### Results for crystals of four elements: density and elastic constant C13

The table lists the density and elastic constant C13 of 8 crystals of four elements, calculated with PET-OMat-S in UPET 0.3.1.

| crystal | density (g/cm³) | C13 (GPa) |
|---|---|---|
| Cs2SnPbI6 (P4/m) | 4.52 | 9.5 |
| Ga2In3As2P3 (R3m) | 4.75 | 29.8 |
| LiTaNCl (P-6m2) | 7.33 | 9.8 |
| LaCrFeO4 (R3m) | 5.17 | 103.3 |
| BaSrZr2O6 (P4/mmm) | 5.63 | 75.9 |
| HfNbRuN3 (P3m1) | 10.62 | 193.9 |
| ZrTi2WC4 (R-3m) | 7.96 | 153.5 |
| KLaTeS (R3m) | 4.10 | 17.0 |

The extremes of elastic constant C13 are 193.9 GPa for HfNbRuN3 and 9.5 GPa for Cs2SnPbI6. The density and the elastic constant C13 tend to rise together. Where the density is higher, the elastic constant C13 is mostly higher. Compare LiTaNCl and Ga2In3As2P3. The density is 7.33 g/cm³ for LiTaNCl and 4.75 g/cm³ for Ga2In3As2P3, and the elastic constant C13 is 9.8 GPa for LiTaNCl and 29.8 GPa for Ga2In3As2P3. The crystal with the higher density thus has the lower elastic constant C13, against the tendency.